### Calculated band gap and mean nearest-neighbour distance for crystals that contain phosphorus

The table below lists the band gap and mean nearest-neighbour distance of 11 crystals that contain phosphorus, all calculated with r2SCAN in VASP.

| crystal | band gap (eV) | mean nearest-neighbour distance (Å) |
|---|---|---|
| Ca3P2O8 (R-3m) | 6.30 | 1.7142 |
| B2PN (Pmc2_1) | 1.22 | 1.6977 |
| RuP4 (P2_1/c) | 0.99 | 2.2098 |
| Zn2PBr (P3m1) | 0.28 | 2.3599 |
| Ru4BiP (P4mm) | 0.00 | 2.3867 |
| Ga2In2SbP3 (Cm) | 0.00 | 2.4790 |
| GaIn3P4 (Pm-3m) | 0.00 | 2.7091 |
| ZrP2 (P6/mmm) | 0.00 | 2.5396 |
| NiSi2P3 (Imm2) | 0.00 | 2.2057 |
| GaIn3P4 (I-43m) | 0.00 | 2.5264 |
| Ca2Cu6P5 (I4/mmm) | 0.00 | 2.4321 |

Of all the entries, GaIn3P4 (Pm-3m) shows the largest mean nearest-neighbour distance (2.7091 Å) and B2PN the smallest (1.6977 Å). As a rough rule in this table, the band gap is smaller for crystals whose mean nearest-neighbour distance is larger, although not every pair follows it. This does not hold for Zn2PBr and NiSi2P3: the mean nearest-neighbour distance of Zn2PBr is larger (2.3599 Å compared with 2.2057 Å), but its band gap is larger, 0.28 eV against 0.00 eV. For Ca3P2O8 and B2PN the mean nearest-neighbour distance is practically the same (1.7142 Å and 1.6977 Å), whereas the band gap comes out at 6.30 eV and 1.22 eV respectively.